# Crystals of two elements: calculated minimum direct gaps

The table lists the minimum direct gaps of 17 crystals of two elements, calculated with PBEsol in FLEUR MaX-R8.1. Structural relaxation had been carried out with PBE before the present calculations. Mean atomic masses are obtained from the formula and are not results of the calculations.

<table>
<tr><th>crystal</th><th>mean atomic mass (u)</th><th>minimum direct gap (eV)</th></tr>
<tr><td>AlN (rock salt)</td><td>20.5</td><td>5.383</td></tr>
<tr><td>BP (R-3m)</td><td>20.9</td><td>2.321</td></tr>
<tr><td>MgS (P6_3mc)</td><td>28.2</td><td>3.221</td></tr>
<tr><td>Ga2O3 (R-3c)</td><td>37.5</td><td>2.586</td></tr>
<tr><td>Si3Ge (P-4m2)</td><td>39.2</td><td>0.567</td></tr>
<tr><td>Si3Ge (R3m)</td><td>39.2</td><td>0.966</td></tr>
<tr><td>Cr2S3 (R-3)</td><td>40.0</td><td>0.501</td></tr>
<tr><td>ZnO (P4_2/mnm)</td><td>40.7</td><td>0.663</td></tr>
<tr><td>ZrO2 (rutile)</td><td>41.1</td><td>3.503</td></tr>
<tr><td>GaN (NiAs type)</td><td>41.9</td><td>1.357</td></tr>
<tr><td>GaN (rock salt)</td><td>41.9</td><td>2.390</td></tr>
<tr><td>Cu2O (Pn-3m)</td><td>47.7</td><td>0.424</td></tr>
<tr><td>CuCl (zinc blende)</td><td>49.5</td><td>0.412</td></tr>
<tr><td>SrS (rock salt)</td><td>59.8</td><td>2.861</td></tr>
<tr><td>HfO2 (fluorite)</td><td>70.2</td><td>3.640</td></tr>
<tr><td>CuBr (zinc blende)</td><td>71.7</td><td>0.307</td></tr>
<tr><td>CsI (CsCl type)</td><td>129.9</td><td>3.616</td></tr>
</table>

- In this table, the minimum direct gap and the mean atomic mass vary largely independently of each other.
- Values of the minimum direct gap lie between 0.307 eV, for CuBr, and 5.383 eV, for AlN.
- For the 3 crystals that contain copper, the mean minimum direct gap is 0.381 eV. The remaining crystals average 2.398 eV.